## Calculated defect formation energy, gap between filled and empty levels and outward shift of the neighbours for point defects in crystals that contain oxygen

We ran PBEsol calculations in VASP for 13 point defects in crystals that contain oxygen. The table gives the resulting defect formation energy, gap between filled and empty levels and outward shift of the neighbours for each of them.

| crystal | crystal structure | defect | defect formation energy (eV) | gap between filled and empty levels (eV) | mean outward shift of neighbours (Å) |
|---|---|---|---|---|---|
| ScNbGe2O8 | I-4 | Nb-on-Ge antisite (site 1 of 2), cell of 24 atoms | -2.20 | 0.000 | 0.095 |
| La2O3 | P-3m1 | O vacancy (4-fold site), −1% biaxial strain in the (0001) plane, cell of 29 atoms | 0.77 | 0.487 | 0.067 |
| SrBi2O6 | P-31m | Sr-on-Bi antisite, cell of 27 atoms | 2.40 | 0.000 | 0.245 |
| Mg2TiGeO6 | R3 | Ge-on-Ti antisite, cell of 40 atoms | 3.84 | 3.376 | -0.038 |
| SiGe2SnO8 | Cmmm | O vacancy (next to 1 Ge, 1 Si and 1 Sn), cell of 23 atoms | 4.48 | 1.737 | -0.063 |
| Mg4Zn3O7 | Cm | O vacancy (site 1 of 7), cell of 27 atoms | 4.51 | 1.784 | -0.090 |
| Si3SnO8 | Cmmm | O vacancy (next to 2 Si and 1 Sn), cell of 23 atoms | 4.72 | 2.779 | -0.090 |
| SiGeO4 | P2_1 | O vacancy (site 3 of 4), cell of 23 atoms | 5.07 | 3.883 | -0.305 |
| YTaSi2O8 | I-4 | O vacancy (site 2 of 2), cell of 23 atoms | 5.50 | 1.671 | -0.237 |
| CaWO4 | I4_1/a | O vacancy, cell of 23 atoms | 5.54 | 1.271 | -0.004 |
| ScGa2InO6 | R3 | Ga vacancy (site 1 of 2), cell of 39 atoms | 8.94 | 0.000 | 0.213 |
| ZrHfGe2O8 | I-4m2 | Ge vacancy (site 2 of 2), cell of 35 atoms | 11.58 | 0.000 | 0.060 |
| ZrZnO3 | R3c | Zr vacancy, cell of 39 atoms | 15.79 | 0.000 | 0.201 |

The largest outward shift of the neighbours in the table belongs to the Sr-on-Bi antisite in SrBi2O6, with 0.245 Å, and the smallest to the O vacancy in SiGeO4, with -0.305 Å. The gap between filled and empty levels and the outward shift of the neighbours tend to move in opposite directions: where the gap between filled and empty levels is larger, the outward shift of the neighbours is usually smaller. The Ge-on-Ti antisite in Mg2TiGeO6 and the O vacancy in YTaSi2O8 go against this tendency. With a gap between filled and empty levels of 3.376 eV, the Ge-on-Ti antisite in Mg2TiGeO6 is above the O vacancy in YTaSi2O8 (1.671 eV), while the outward shift of the neighbours of the Ge-on-Ti antisite in Mg2TiGeO6, -0.038 Å, is larger than that of the O vacancy in YTaSi2O8, -0.237 Å. The 4 crystals that contain silicon have a mean outward shift of the neighbours of -0.174 Å, while the others average 0.083 Å. These are neutral defects. Their energies are calculated for atoms exchanged with the pure elements.